For each of 6 crystals of space group Pmm2 that contain phosphorus, the following table gives the lattice parameter a, effective electron mass, band gap and formation energy as calculated with LDA in GPAW 26.7.0.

```
crystal    a (Å)  electron mass (mₑ)  band gap (eV)  formation energy (eV/atom)
In4AsP3    4.149               0.028            0.3                     -0.2204
Al3InSbP3  4.026               0.295            0.8                     -0.3625
Al4SbAsP2  3.994               0.268            0.5                     -0.4208
Al4As3P    3.953               0.296            1.2                     -0.5000
Al4AsP3    3.880               0.298            1.2                     -0.5718
B4SbAsP2   3.331               0.301            0.6                     -0.0677
```

At the upper end of the range of formation energy lies B4SbAsP2 with -0.0677 eV/atom, and at the lower end Al4AsP3 with -0.5718 eV/atom. There is a general tendency for the formation energy to be lower where the band gap is larger. Compared with Al4SbAsP2, Al3InSbP3 has a larger band gap (0.8 eV vs. 0.5 eV) and still a higher formation energy (-0.3625 eV/atom vs. -0.4208 eV/atom), contrary to the trend.